### Change in volume per atom and distance to the site's neighbours in point defects in crystals that contain indium

The table lists the change in volume per atom and distance to the site's neighbours of 7 point defects in crystals that contain indium. All values were calculated with r2SCAN in the unnamed code.

```
crystal	crystal structure	defect	change in volume (%)	mean distance to neighbours (Å)
GaInSbAs	Pmm2	Pb-doped, cell of 32 atoms	2.5	2.87
Ga3In2Sb5	R3m	Pb-doped, cell of 30 atoms	1.3	2.92
InNi	CsCl type	Pb-doped, cell of 32 atoms	0.9	2.72
GaIn2As3	Imm2	Ge-doped, cell of 30 atoms	0.1	2.54
InAs	wurtzite	Ge-doped, cell of 36 atoms	-0.3	2.53
In2AuSn2	C222	8.33% As	-0.9	2.80
GaIn3Sb4	I-42m	B-doped, cell of 32 atoms	-2.7	2.36
```

In most cases, a larger change in volume per atom comes with a larger distance to the site's neighbours. Ge-doped GaIn2As3 and In2AuSn2 with 8.33% As break the pattern. The change in volume per atom is 0.1 % for Ge-doped GaIn2As3 and −0.9 % for In2AuSn2 with 8.33% As. The distance to the site's neighbours is 2.54 Å for Ge-doped GaIn2As3 and 2.80 Å for In2AuSn2 with 8.33% As, so that of Ge-doped GaIn2As3 is smaller.